## Calculated values of minimum direct gaps for crystals of space group Fm-3m that contain oxygen

For 10 crystals of space group Fm-3m that contain oxygen, the minimum direct gaps were calculated with PBEsol using GPAW, and the results are given in the table. The geometries used here had been obtained beforehand by relaxation with PBE. The mean atomic mass is not a result of the calculations but follows directly from the chemical formula.

```
crystal	minimum direct gap (eV)	mean atomic mass (u)
Ca2SbPO6	3.1	32.9
BaSrTi2O6	1.7	41.7
Sr2TiSnO6	3.1	43.8
K2NbBiO6	0.3	47.6
Sr2NbInO6	3.5	47.9
Ba2CaMoO6	2.1	50.7
BaCaSn2O6	0.8	51.1
Ba2MgTeO6	1.5	52.3
BaTi2PbO6	1.8	53.6
LiPb2IO6	2.2	64.4
```

Within this set, the minimum direct gap cannot be inferred from the mean atomic mass, as no clear trend connects the two. A mean minimum direct gap of 2.8 eV is obtained for the 3 crystals that contain strontium, and one of 1.7 eV for the rest.